This table holds band gap, work function and surface energy of 12 films that contain oxygen, all worked out by calculation in VASP with r2SCAN.

```
crystal         crystal structure    film  band gap (eV)  work function (eV)  surface energy (J/m²)
Ba2CuO3(100)                 Immm   9.4 Å            0.0                2.72                  1.315
MgZnO2(010)                  Cmmm   3.9 Å            0.0                4.88                  3.583
CaRu2O6(11-20)              P-31m   7.8 Å            0.0                5.16                  0.932
TaWO4(010)                   Cmmm   7.0 Å            0.0                5.27                  1.384
Li2VO2F(100)                 C2/m   8.8 Å            0.0                3.06                  2.057
NbO2(100)                    C2/m  12.2 Å            0.0                2.73                  1.525
ZrO(10-10)                  P-62m  12.1 Å            0.0                3.69                  2.462
MgCd3O4(010)                 Amm2   4.3 Å            0.0                5.34                  2.296
AlWO4(010)                 P2_1/c   9.0 Å            0.0                4.79                  1.185
Ag3O4(010)                 P2_1/c  13.8 Å            0.0                6.21                  1.122
Zr3O2(10-11)                 R-3c  11.5 Å            0.0                2.92                  1.769
Sr2AlO4(100)               I4/mmm   9.4 Å            0.0                5.01                  1.114
```

The surface energy and the work function show no obvious connection here. The surface energy ranges from 0.932 J/m² for CaRu2O6(11-20) to 3.583 J/m² for MgZnO2(010).